## Films that contain oxygen: calculated electron affinity, surface energy and ionisation energy

Using SIESTA at the PBEsol level, we calculated the electron affinity, surface energy and ionisation energy of 14 films that contain oxygen. The results are tabulated below.

| crystal | crystal structure | film | electron affinity (eV) | surface energy (J/m²) | ionisation energy (eV) |
|---|---|---|---|---|---|
| TiO2(100) | C2/m | 17.5 Å | 4.7 | 0.869 | 7.41 |
| LaNbSi2O8(100) | I-4m2 | 3.4 Å | 5.4 | 0.943 | 6.61 |
| MgTa2O6(100) | P4_2/mnm | 4.7 Å | 4.7 | 1.220 | 7.99 |
| MgZnCdO3(11-20) | P3m1 | 9.3 Å | 4.3 | 1.823 | 4.97 |
| MgZnO2(110) | P4/mmm | 8.4 Å | 3.0 | 1.083 | 4.45 |
| NaHO(010) | P2_1/m | 8.4 Å | 1.0 | 0.492 | 3.96 |
| YTaO4(100) | P2_1 | 5.1 Å | 3.7 | 1.211 | 6.66 |
| Li4WO4(101) | I4/m | 5.8 Å | 2.1 | 0.672 | 3.38 |
| BaFe2S2O(100) | Pmmn | 5.8 Å | 3.3 | 0.548 | 3.32 |
| LaTaO4(010) | C2/c | 11.4 Å | 2.8 | 1.286 | 6.62 |
| YNbO4(001) | P2/c | 10.5 Å | 3.7 | 1.105 | 7.07 |
| PbSO3(010) | P2_1/m | 5.3 Å | 2.9 | 0.424 | 6.16 |
| La2O3(0001) | P-3m1 | 12.1 Å | 1.5 | 0.894 | 5.46 |
| BaSrO4(100) | Pmn2_1 | 10.1 Å | 0.5 | 0.539 | 3.02 |

The electron affinity ranges from 0.5 eV for BaSrO4(100) to 5.4 eV for LaNbSi2O8(100). The electron affinity and the ionisation energy broadly move together: crystals with a larger electron affinity mostly show a higher ionisation energy. Compare BaFe2S2O(100) with La2O3(0001): the former has the larger electron affinity, at 3.3 eV against 1.5 eV, but its ionisation energy of 3.32 eV is lower than the 5.46 eV of La2O3(0001).